The values of densities of states near the Fermi level below were calculated, not measured. They cover 19 crystals of space group Cmmm and were obtained with r2SCAN in the unnamed plane-wave code. The geometries used here were relaxed with PBEsol first. The mean atomic mass comes directly from the formula, not from the calculations.

| crystal | mean atomic mass (u) | DOS within 0.2 eV of the Fermi level (states/eV per atom) |
|---|---|---|
| TaNF | 71 | 0.384 |
| Zr3MoN4 | 53 | 0.282 |
| Ni3Pd | 71 | 0.897 |
| ZrInCdNi2 | 87 | 0.553 |
| NbSbTe4 | 121 | 0.382 |
| VWO4 | 50 | 0.247 |
| TaNbO4 | 56 | 0.453 |
| ZrHfV4Co4 | 71 | 0.616 |
| Al5Co2Ni3 | 43 | 0.423 |
| TaNb3Ru4 | 108 | 0.755 |
| VMnO4 | 28 | 0.250 |
| MnCuF4 | 32 | 0.328 |
| NbSbSe4 | 88 | 0.295 |
| TaIrO4 | 73 | 0.189 |
| RhIrO4 | 60 | 0.495 |
| TiTaO4 | 49 | 0.446 |
| Fe5Ni | 56 | 0.704 |
| TaWO4 | 71 | 0.401 |
| NbNF | 42 | 0.469 |

The highest density of states near the Fermi level belongs to Ni3Pd. The lowest belongs to TaIrO4. In these data, the mean atomic mass does not follow the density of states near the Fermi level in any clear way.